Overview of volume per atom, density and formation energy in crystals that contain silver

This table lists the volume per atom, density and formation energy of 11 crystals that contain silver, as calculated with PW91 in GPAW. The column for mean atomic mass is derived from the formula alone.

```
crystal             mean atomic mass (u)  volume per atom (Å³)  density (g/cm³)  formation energy (eV/atom)
Ca3Ag (Cu3Au type)                  57.0                 32.01             2.96                      -0.060
AgRu (P4/mmm)                      104.5                 15.71            11.04                       0.639
CuAgPt (P3m1)                      122.2                 15.17            13.37                      -0.042
Li2AgSn (F-43m)                     60.1                 17.92             5.57                      -0.386
CaAg3 (Cu3Au type)                  90.9                 21.12             7.15                      -0.164
ScAgSe2 (P4/mmm)                    77.7                 21.47             6.01                      -0.964
AlCuAg (P3m1)                       66.1                 15.32             7.17                      -0.031
Ba2InAgO4 (P4/mmm)                  70.2                 19.10             6.10                      -1.845
Ca2InAgO4 (P4/mmm)                  45.9                 17.33             4.39                      -1.705
K5AgSe3 (P-62m)                     60.0                 37.20             2.68                      -0.883
Li3Ag (I4/mmm)                      32.2                 16.86             3.17                      -0.176
```

With 13.37 g/cm³, CuAgPt has the highest density listed, while K5AgSe3 has the lowest at 2.68 g/cm³. Crystals with a higher mean atomic mass mostly have a higher density as well. Against the tendency, ScAgSe2 has a higher mean atomic mass than AlCuAg (77.7 u against 66.1 u) and still a density that is lower, 6.01 g/cm³ against 7.17 g/cm³. ScAgSe2 has heavier atoms than AlCuAg, yet it is less dense. The reason is the volume per atom, 21.47 Å³ for ScAgSe2 against 15.32 Å³ for AlCuAg, since density equals mean atomic mass over volume per atom.